### Net spin moments per atom for a set of crystals that contain phosphorus

The table lists the net spin moments per atom of 8 crystals that contain phosphorus, calculated with WC in FLEUR MaX-R8.1. Before these calculations, the structures had been relaxed with PBE. Note on the mass column: these values follow from the formulas and are not calculated results.

| crystal | structure | net moment per atom (μB) | mean atomic mass (u) |
|---|---|---|---|
| HoP | rock salt | 1.94 | 97.95 |
| GdPd2P2 | I4/mmm | 1.38 | 86.41 |
| EuFe2AsP | I4mm | 1.36 | 73.91 |
| MnAuP | P-62m | 1.31 | 94.29 |
| PrP | rock salt | 0.97 | 85.94 |
| MnNiP | P-62m | 0.77 | 48.20 |
| LaCrPO | P4/nmm | 0.55 | 59.47 |
| CePd2P2 | I4/mmm | 0.10 | 82.98 |

As a tendency, a higher mean atomic mass goes with a larger net spin moment per atom. A few crystals may depart from it. Not every pair follows the tendency. PrP has the higher mean atomic mass (85.94 u, compared with 73.91 u for EuFe2AsP), yet its net spin moment per atom is smaller (0.97 μB, compared with 1.36 μB).